### Crystals of space group P4/mmm that contain copper compared by mean nearest-neighbour distance, c-axis product of resistivity and mean free path and c-axis Drude plasma energy

This entry collects calculated values of the mean nearest-neighbour distance, c-axis product of resistivity and mean free path and c-axis Drude plasma energy for 10 crystals of space group P4/mmm that contain copper. All calculations were carried out in the unnamed code at the r2SCAN level.

| crystal | mean nearest-neighbour distance (Å) | c-axis product of resistivity and mean free path (×10⁻¹⁶ Ω m²) | c-axis Drude plasma energy (eV) |
|---|---|---|---|
| Al2Cu | 2.492 | 8.138 | 8.912 |
| MgZn2Cu | 2.614 | 9.824 | 8.098 |
| Zn2CdCu | 2.616 | 12.540 | 7.771 |
| In4CuAu | 2.757 | 11.275 | 7.361 |
| Al2CuIr | 2.569 | 8.742 | 6.600 |
| Ga2CuIr | 2.588 | 9.155 | 5.571 |
| In2CuIr | 2.799 | 15.127 | 4.711 |
| Ti3Cu2W | 2.668 | 12.819 | 3.674 |
| TaCuIr2 | 2.687 | 29.047 | 3.390 |
| Nb3AlCu2 | 2.755 | 50.140 | 2.198 |

At the upper end of the mean nearest-neighbour distance values stands In2CuIr, with 2.799 Å. At the lower end stands Al2Cu, with 2.492 Å. A tendency can be seen for the c-axis product of resistivity and mean free path to be larger in those crystals whose mean nearest-neighbour distance is larger. In4CuAu and Ti3Cu2W illustrate that the relation is not strict: In4CuAu has the larger mean nearest-neighbour distance of the two (2.757 Å against 2.668 Å), yet the smaller c-axis product of resistivity and mean free path (11.275 ×10⁻¹⁶ Ω m² against 12.819 ×10⁻¹⁶ Ω m²).